**Calculated volume per atom, Young's modulus and Debye temperature for crystals of space group R3m**

The table lists volume per atom, Young's modulus and Debye temperature for 14 crystals of space group R3m, all calculated with Stillinger-Weber in LAMMPS.

```
crystal       volume per atom (Å³)  Young's modulus (GPa)  elastic Debye temperature (K)
Zn5Te2SeS2                    23.9                   94.7                            308
Zn7Se5S2                      21.9                   78.9                            292
Zn3CdTeSe3                    25.4                   79.5                            267
Zn4CdTeSe4                    24.8                   76.0                            263
Zn6CdTe4Se3                   26.5                   67.5                            239
Zn2Hg3Se2S3                   24.2                   73.2                            233
Cd2TeSe                       30.7                   62.3                            216
Zn4CdTe4Se                    28.2                   57.8                            215
ZnCd4Te4Se                    31.5                   56.4                            203
Cd4HgTe3Se2                   31.4                   56.6                            196
CdHgTeSe                      30.7                   51.4                            178
Cd2Hg3Te2Se3                  30.2                   51.4                            175
Hg2TeS                        29.0                   43.8                            155
Hg5Te4S                       31.7                   41.8                            146
```

Of all entries, Hg5Te4S shows the largest volume per atom (31.7 Å³) and Zn7Se5S2 the smallest (21.9 Å³). Most crystals with a larger volume per atom have a lower Young's modulus, but the trend is not strict. Against the trend, Cd4HgTe3Se2 has a Young's modulus of 56.6 GPa, higher than the 43.8 GPa of Hg2TeS, even though its volume per atom of 31.4 Å³ is larger than the 29.0 Å³ of Hg2TeS. Taking only the 8 crystals that contain zinc gives a mean volume per atom of 25.8 Å³. All other entries give 30.6 Å³.